Survey of effective hole mass, band gap and lattice parameter a across crystals of space group P-3m1 that contain tellurium

This section reports calculated effective hole mass, band gap and lattice parameter a for 7 crystals of space group P-3m1 that contain tellurium. All values come from rev-vdW-DF2 calculations carried out in VASP 6.6.1.

\begin{tabular}{lrrr}
\hline
crystal & hole mass (mₑ) & band gap (eV) & a (Å) \\
\hline
Mg2In2Te2Se3 & 0.260 & 1.076 & 4.18 \\
Y2Ge2Te5 & 0.570 & 0.908 & 4.30 \\
Lu2Ge2Te5 & 0.914 & 0.897 & 4.25 \\
W2TeSe3 & 1.057 & 0.666 & 3.36 \\
W2Te3Se & 0.675 & 0.569 & 3.48 \\
Ge2Bi2Te5 & 0.088 & 0.541 & 4.33 \\
SnBi4Te7 & 0.080 & 0.306 & 4.44 \\
\hline
\end{tabular}

At 1.057 mₑ, the effective hole mass of W2TeSe3 exceeds that of every other entry, and at 0.080 mₑ, the effective hole mass of SnBi4Te7 is below all the rest. There is a general tendency for the lattice parameter a to be smaller where the effective hole mass is larger, although the pattern is not strict. Y2Ge2Te5 and Mg2In2Te2Se3 illustrate an exception: the effective hole mass of Y2Ge2Te5 (0.570 mₑ) is larger than that of Mg2In2Te2Se3 (0.260 mₑ), but the lattice parameter a of Y2Ge2Te5 (4.30 Å) is larger than that of Mg2In2Te2Se3 (4.18 Å).